## Mean nearest-neighbour distance and surface energy, films with (110) faces

Calculated mean nearest-neighbour distance and surface energy for 19 films with (110) faces. Method PET-OMAD-S, program UPET 0.3.1.

\begin{tabular}{lrrrr}
\hline
crystal & crystal structure & film & mean nearest-neighbour distance (Å) & surface energy (J/m²) \\
\hline
TaP(110) & I4\_1md & 3.5 Å & 2.443 & 2.489 \\
TiRh2W(110) & P4/mmm & 3.9 Å & 2.538 & 2.380 \\
TiTa3(110) & Fm-3m & 7.0 Å & 2.750 & 2.306 \\
BP(110) & zinc blende & 14.4 Å & 1.935 & 2.237 \\
ZnRu2Si(110) & P4/mmm & 6.2 Å & 2.472 & 1.980 \\
AlRh(110) & CsCl type & 8.5 Å & 2.526 & 1.918 \\
TiPdSi2(110) & Pmc2\_1 & 8.8 Å & 2.455 & 1.211 \\
ZrAlMoN3(110) & I4mm & 4.3 Å & 2.026 & 1.185 \\
LaIrP(110) & I4\_1md & 4.4 Å & 2.457 & 1.169 \\
LiGa2Ir(110) & Heusler & 4.3 Å & 2.552 & 1.002 \\
GaInP2(110) & Pmn2\_1 & 3.6 Å & 2.312 & 0.784 \\
ZnS(110) & zinc blende & 13.3 Å & 2.287 & 0.508 \\
ZnCdO2(110) & P4/mmm & 6.8 Å & 2.158 & 0.483 \\
In(110) & fcc & 10.1 Å & 3.178 & 0.470 \\
AlCuSe2(110) & I-42d & 4.0 Å & 2.342 & 0.379 \\
TiSnS4(110) & Imma & 12.5 Å & 2.395 & 0.369 \\
Na3Bi(110) & Fm-3m & 10.8 Å & 3.184 & 0.330 \\
MgSnS2(110) & P4/mmm & 5.6 Å & 2.533 & 0.223 \\
Rb2Se3(110) & Cmc2\_1 & 6.2 Å & 2.767 & 0.167 \\
\hline
\end{tabular}

Range of mean nearest-neighbour distance: from 1.935 Å for BP(110) to 3.184 Å for Na3Bi(110). In this set, mean nearest-neighbour distance does not follow surface energy in any clear way.